### Surface energy, density of states near the Fermi level, work function and mean nearest-neighbour distance for films that contain barium

For 8 films that contain barium, the table shows surface energy, density of states near the Fermi level, work function and mean nearest-neighbour distance. These are results of r2SCAN calculations run in the unnamed plane-wave code.

\begin{tabular}{lrrrrrr}
\hline
crystal & crystal structure & film & surface energy (J/m²) & DOS within 0.2 eV of the Fermi level (states/eV per atom) & work function (eV) & mean nearest-neighbour distance (Å) \\
\hline
Ba2YCu3O6(101) & P4/mmm & 3.7 Å & 1.0 & 0.9 & 3.731 & 2.001 \\
BaCu(10-10) & P6\_3/mmc & 7.7 Å & 0.6 & 0.7 & 2.685 & 2.802 \\
BaN2(010) & C2/c & 4.4 Å & 0.7 & 0.6 & 1.509 & 1.714 \\
BaMo3Se3(0001) & P6\_3/m & 11.2 Å & 0.9 & 0.5 & 3.121 & 2.697 \\
BaIrGe(100) & P4/nmm & 6.3 Å & 0.8 & 0.4 & 2.376 & 2.667 \\
Ba2LuCu3O6(101) & P4/mmm & 7.2 Å & 1.0 & 0.4 & 3.271 & 2.013 \\
BaPt4Si4(100) & I4/m & 8.4 Å & 1.3 & 0.3 & 4.160 & 2.460 \\
Ba2Cu3O5(100) & Cmmm & 5.9 Å & 0.7 & 0.3 & 3.518 & 2.023 \\
\hline
\end{tabular}

As a rule, though with exceptions, a crystal with a larger work function here also has a higher surface energy. Not every pair follows the tendency. Ba2Cu3O5(100) has a larger work function than BaMo3Se3(0001) (3.518 eV and 3.121 eV), but its surface energy is lower (0.7 J/m² and 0.9 J/m²).